We ran PBEsol calculations in the unnamed code on 11 germanium-doped crystals, and what you see in the table are the resulting change in volume per atom and distance to the site's neighbours.

```
crystal,crystal structure,defect,change in volume (%),mean distance to neighbours (Å)
AlN,wurtzite,"Ge-doped, cell of 48 atoms",3.71,2.28
SiO2,C2/c,"Ge-doped, cell of 24 atoms",2.03,1.74
Cu,fcc,"Ge-doped, cell of 27 atoms",1.11,2.55
Ga7InP8,I-4m2,"Ge-doped, cell of 32 atoms",0.77,2.43
Ga2AsP,Cm,"Ge-doped, +2% biaxial strain in the (010) plane, cell of 32 atoms",0.41,2.47
Sc2AlGaN4,I-4,"Ge-doped, cell of 32 atoms",0.31,1.89
AlSb,zinc blende,"Ge-doped, cell of 54 atoms",0.29,2.71
Au,fcc,"Ge-doped, cell of 27 atoms",0.25,2.88
Al2Ru,I4/mmm,"Ge-doped, cell of 48 atoms",0.08,2.80
Ta2GaC,P6_3/mmc,"Ge-doped, cell of 32 atoms",-0.03,2.94
GaInSb2,R3m,"Ge-doped, cell of 32 atoms",-0.47,2.71
```

The change in volume per atom spans from -0.47 % for Ge-doped GaInSb2 up to 3.71 % for Ge-doped AlN. There's a tendency here in the other direction. Where the distance to the site's neighbours is larger, the change in volume per atom is usually smaller.

Against the trend, Ge-doped Cu has a larger distance to the site's neighbours than Ge-doped Sc2AlGaN4, 2.55 Å against 1.89 Å, and a change in volume per atom that is larger, 1.11 % against 0.31 %. For the change in volume per atom, the 5 crystals that contain gallium give a mean of 0.20 %, and all the others a mean of 1.24 %.